A comparison of density and mean nearest-neighbour distance among crystals that contain tungsten

This screening covered 8 crystals that contain tungsten. Their density and mean nearest-neighbour distance were computed with PBE in VASP and are collected in the table. Mean atomic masses were not computed in this study but derived from the formulas.

| crystal | mean atomic mass (u) | density (g/cm³) | mean nearest-neighbour distance (Å) |
|---|---|---|---|
| Ni2W3 (P4/mmm) | 134 | 15.8 | 2.66 |
| HfTa4WC6 (P3m1) | 97 | 14.2 | 2.23 |
| ZrW2N3 (P-3m1) | 83 | 12.8 | 2.18 |
| WMoN (P2/m) | 98 | 13.3 | 2.16 |
| WMo3N4 (P6_3mc) | 66 | 10.8 | 2.15 |
| La2MgWO6 (R-3) | 58 | 7.6 | 2.11 |
| HfW3O8 (Immm) | 72 | 10.1 | 2.01 |
| WSiSnO6 (R3) | 47 | 5.9 | 1.86 |

At the two ends of the mean nearest-neighbour distance range stand Ni2W3, at the top with 2.66 Å, and WSiSnO6, at the bottom with 1.86 Å. There is a general trend for the mean nearest-neighbour distance and the density to rise together, although it does not hold for every crystal. The trend has exceptions. ZrW2N3 has a larger mean nearest-neighbour distance than WMoN (2.18 Å against 2.16 Å), yet its density, 12.8 g/cm³, is lower than that of WMoN, 13.3 g/cm³. PBE usually gives volumes slightly larger than measured, and so densities slightly too low.